**Computed density of states near the Fermi level, change in volume per atom, distance to the site's neighbours and substitution energy of point defects in crystals that contain aluminium**

The density of states near the Fermi level, change in volume per atom, distance to the site's neighbours and substitution energy shown here were obtained from PBEsol calculations in VASP for 11 point defects in crystals that contain aluminium.

```
crystal     crystal structure                                                               defect  DOS within 0.4 eV of the Fermi level (states/eV per atom)  change in volume (%)  mean distance to neighbours (Å)  substitution energy (eV)
AlCu                   P4/mmm  Fe-doped, +1.5% biaxial strain in the (001) plane, cell of 32 atoms                                                        0.3                  -1.8                            2.684                     -1.15
Ti2TaAl5               P4/mmm                                           Nb-doped, cell of 32 atoms                                                        0.5                   0.0                            2.812                     -0.23
Nb3Al                   Pm-3n                                           Mo-doped, cell of 32 atoms                                                        1.2                  -0.5                            2.962                     -0.04
Al2Ni                  I4/mmm                                           Ga-doped, cell of 27 atoms                                                        0.3                   0.1                            2.622                      0.16
AlRe2                  I4/mmm                                           Mn-doped, cell of 27 atoms                                                        0.5                  -0.9                            2.781                      0.19
AlMoGe                 P3_212                                           Ga-doped, cell of 27 atoms                                                        0.5                   0.2                            2.712                      0.31
Zn2Al3                   Immm                                           In-doped, cell of 35 atoms                                                        0.4                   2.0                            2.905                      0.57
Zr3TaAl2C2               P3m1                                            B-doped, cell of 32 atoms                                                        0.4                   0.9                            2.305                      1.47
Al4CuRu                  I422                                           Ag-doped, cell of 24 atoms                                                        0.4                   1.0                            2.629                      1.71
AlMoB                    Cmcm                                           Pb-doped, cell of 30 atoms                                                        0.3                   2.7                            2.549                      3.22
Ti3AlC                  Pm-3m                                           La-doped, cell of 40 atoms                                                        0.7                   3.1                            2.331                      3.44
```

I found that a larger change in volume per atom usually went together with a higher substitution energy. The trend was broken by Nb-doped Ti2TaAl5 and Mn-doped AlRe2: although the change in volume per atom of Nb-doped Ti2TaAl5 (0.0 %) was larger than that of Mn-doped AlRe2 (-0.9 %), its substitution energy (-0.23 eV) was lower than that of Mn-doped AlRe2 (0.19 eV). The defect energies were for neutral defects, with atoms exchanged with the pure elements.